Results for crystals of four elements: formation energy and density

We look at 10 crystals of four elements in this table. The formation energy and density were calculated with rev-vdW-DF2, using VASP 6.6.1. The column for mean atomic mass needs no calculation. The formula gives it directly.

```
crystal	structure	formation energy (eV/atom)	mean atomic mass (u)	density (g/cm³)
GeSnBi4Te8	Cm	-0.21	146.3	7.265
SnPb2TeSe2	P3m1	-0.48	136.4	7.476
Ta4Ge3Pb4C5	P3m1	0.82	114.4	9.585
VPtTe2Se2	P3m1	-0.38	109.9	7.820
Sr2Zr2Te3Se3	Amm2	-1.28	97.7	5.322
GaBAsP	R3m	-0.11	46.6	4.518
Zr3Si3Ge2C4	P3m1	0.02	45.9	4.797
ZnGe2SnO5	P3m1	-1.27	45.5	5.053
Ga4B2P3N3	P3m1	-0.16	36.3	4.469
Al3InB2N6	P3m1	-0.83	25.1	4.249
```

There is no clear link between the mean atomic mass and the formation energy here. Of all crystals here, Ta4Ge3Pb4C5 has the highest formation energy: 0.82 eV/atom. Sr2Zr2Te3Se3 has the lowest formation energy: -1.28 eV/atom.